**Results for magnesium-doped crystals: change in volume per atom and distance to the site's neighbours**

The following table summarises the change in volume per atom and distance to the site's neighbours obtained so far for 6 magnesium-doped crystals. Every value comes from a calculation with r2SCAN+SOC, run in the unnamed code.

```
crystal     crystal structure                      defect  change in volume (%)  mean distance to neighbours (Å)
TiC                 rock salt  Mg-doped, cell of 54 atoms                 0.484                             2.24
NiSi2                fluorite  Mg-doped, cell of 48 atoms                 0.763                             2.46
Cu2ZnSnSe4              I-42m  Mg-doped, cell of 40 atoms                -0.675                             2.55
In2Pt            antifluorite  Mg-doped, cell of 24 atoms                -0.459                             2.78
InRh                CsCl type  Mg-doped, cell of 32 atoms                -0.629                             2.78
LiNi2P2                I4/mmm  Mg-doped, cell of 25 atoms                 0.600                             2.91
```

The largest distance to the site's neighbours in the table belongs to Mg-doped LiNi2P2 (2.91 Å), and the smallest to Mg-doped TiC (2.24 Å). As far as this table shows, the change in volume per atom and the distance to the site's neighbours vary independently of each other.